## Computed electron affinity, minimum direct gap and ionisation energy across films with (110) faces that contain sulfur

Here we present electron affinity, minimum direct gap and ionisation energy for 17 films with (110) faces that contain sulfur, all calculated with HSE06 in VASP. Structural relaxation was done separately, with PBE.

| crystal | crystal structure | film | electron affinity (eV) | minimum direct gap (eV) | ionisation energy (eV) |
|---|---|---|---|---|---|
| BaS(110) | rock salt | 9.1 Å | 1.4 | 3.09 | 4.52 |
| Li2S(110) | antifluorite | 8.1 Å | 1.6 | 4.54 | 6.11 |
| PbS(110) | rock salt | 12.7 Å | 3.2 | 1.79 | 5.03 |
| MgSnPb4S6(110) | P2/m | 3.6 Å | 3.3 | 1.49 | 4.12 |
| BeS(110) | zinc blende | 8.6 Å | 3.5 | 4.29 | 7.20 |
| Ga2Ag2TeS3(110) | – | 8 Å, Te at the surface | 3.5 | 2.62 | 6.16 |
| YPb2BiP2S2(110) | – | 12 Å, Bi at the surface | 3.6 | 0.45 | 3.77 |
| Zn3Se2S(110) | – | 12 Å, S at the surface | 3.7 | 2.66 | 6.38 |
| CuInS2(110) | I-42d | 3.9 Å | 3.7 | 2.30 | 6.03 |
| AlCuS2(110) | I-42d | 9.4 Å | 3.9 | 2.88 | 6.43 |
| Si7Se2S12(110) | – | 14 Å, Se at the surface | 3.9 | 3.15 | 7.03 |
| AgGaS2(110) | – | 8 Å, S at the surface | 3.9 | 2.82 | 6.69 |
| SiS2(110) | I-42d | 11.4 Å | 4.0 | 3.55 | 7.51 |
| Si7S12O2(110) | – | 14 Å, O at the surface | 4.0 | 4.34 | 8.36 |
| SnS2(110) | Pa-3 | 4.5 Å | 4.1 | 2.60 | 6.61 |
| CdS(110) | zinc blende | 18.7 Å | 4.3 | 2.34 | 6.61 |
| TiSnS4(110) | Imma | 5.1 Å | 4.9 | 1.79 | 6.66 |

The electron affinity and the ionisation energy broadly rise together: where the electron affinity is larger, the ionisation energy is mostly higher. For AlCuS2(110) and BeS(110) the pattern is reversed: AlCuS2(110) leads in electron affinity (3.9 eV against 3.5 eV), yet its ionisation energy is lower (6.43 eV against 7.20 eV). The electron affinity ranges from 1.4 eV for BaS(110) to 4.9 eV for TiSnS4(110).